# Computed band gap, ionisation energy and electron affinity for films with (100) faces

Each row of the table belongs to one of 13 films with (100) faces and gives band gap, ionisation energy and electron affinity, calculated with PBEsol in SIESTA. The crystal structures were relaxed beforehand with another method, r2SCAN.

<table>
<tr><th>crystal</th><th>crystal structure</th><th>film</th><th>band gap (eV)</th><th>ionisation energy (eV)</th><th>electron affinity (eV)</th></tr>
<tr><td>GeO2(100)</td><td>rutile</td><td>8.9 Å</td><td>2.1</td><td>8.221</td><td>6.124</td></tr>
<tr><td>Cu2GeS3(100)</td><td>Imm2</td><td>7.5 Å</td><td>0.3</td><td>5.282</td><td>4.987</td></tr>
<tr><td>NbCrO4(100)</td><td>I-4m2</td><td>7.7 Å</td><td>0.4</td><td>4.971</td><td>4.527</td></tr>
<tr><td>ZrSeO(100)</td><td>P4/nmm</td><td>3.6 Å</td><td>1.2</td><td>5.716</td><td>4.470</td></tr>
<tr><td>HfNbNO3(100)</td><td>P2_1</td><td>9.9 Å</td><td>2.5</td><td>6.837</td><td>4.344</td></tr>
<tr><td>BaZrS3(100)</td><td>Pnma</td><td>7.1 Å</td><td>1.6</td><td>5.871</td><td>4.320</td></tr>
<tr><td>Li2GePbS4(100)</td><td>I-42m</td><td>16.2 Å</td><td>1.9</td><td>6.040</td><td>4.166</td></tr>
<tr><td>Cd5TeSe2S2(100)</td><td>I-4m2</td><td>6.5 Å</td><td>1.4</td><td>5.365</td><td>4.006</td></tr>
<tr><td>CO2(100)</td><td>P4_12_12</td><td>8.1 Å</td><td>4.7</td><td>8.324</td><td>3.634</td></tr>
<tr><td>Sc3Al2N5(100)</td><td>C2/m</td><td>13.2 Å</td><td>0.9</td><td>3.820</td><td>2.955</td></tr>
<tr><td>Sc2O3(100)</td><td>C2/m</td><td>11.3 Å</td><td>3.7</td><td>6.462</td><td>2.780</td></tr>
<tr><td>La2BiN(100)</td><td>P4/nmm</td><td>4.8 Å</td><td>0.8</td><td>2.883</td><td>2.104</td></tr>
<tr><td>LaBC(100)</td><td>I4mm</td><td>9.9 Å</td><td>0.4</td><td>2.111</td><td>1.704</td></tr>
</table>

- Crystals with a higher ionisation energy mostly have a larger band gap as well, though not without exceptions.
- Against the trend, the band gap of Cu2GeS3(100) (0.3 eV) is smaller than that of La2BiN(100) (0.8 eV), even though the ionisation energy of Cu2GeS3(100) is higher, 5.282 eV against 2.883 eV.
- Comparing GeO2(100) with Sc2O3(100) gives a further exception: the ionisation energy is higher for GeO2(100) (8.221 eV) than for Sc2O3(100) (6.462 eV), but the band gap is smaller for GeO2(100) (2.1 eV) than for Sc2O3(100) (3.7 eV).
- With 8.324 eV, CO2(100) has the highest ionisation energy in the table, while LaBC(100) has the lowest, 2.111 eV.
- The 6 crystals that contain oxygen have a mean ionisation energy of 6.755 eV, the others one of 4.482 eV.